We computed Debye temperature and shear modulus with SevenNet-l3i5 in SevenNet for 10 crystals that contain aluminium, and the table gives the results.

```
crystal	elastic Debye temperature (K)	shear modulus (GPa)
AlGa3Pb2O8 (P1)	302.27	31
Al2B2SbAs3 (Cm)	332.63	33
Al3NiPt (P3m1)	349.07	49
KZr2AlO6 (Amm2)	352.04	24
Al2AgAuO4 (C2/m)	422.12	62
Al3In2CuO8 (Cm)	468.04	52
Al2GaInCu4O8 (C2/m)	476.20	58
Sc2AlInN4 (Cmmm)	692.91	117
NaAlO2 (R-3m)	772.87	87
Al3GaO6 (R3)	824.98	122
```

The shear modulus runs from 24 GPa for KZr2AlO6 up to 122 GPa for Al3GaO6. If you compare crystals two at a time, the one with the higher shear modulus mostly also has the higher Debye temperature. The tendency does not hold for Al2B2SbAs3 compared with KZr2AlO6. Although the shear modulus of Al2B2SbAs3 is higher, at 33 GPa against 24 GPa, its Debye temperature of 332.63 K is lower than the 352.04 K of KZr2AlO6. Whether all of these crystals can be made is not something these calculations show. A few of them exist only on paper.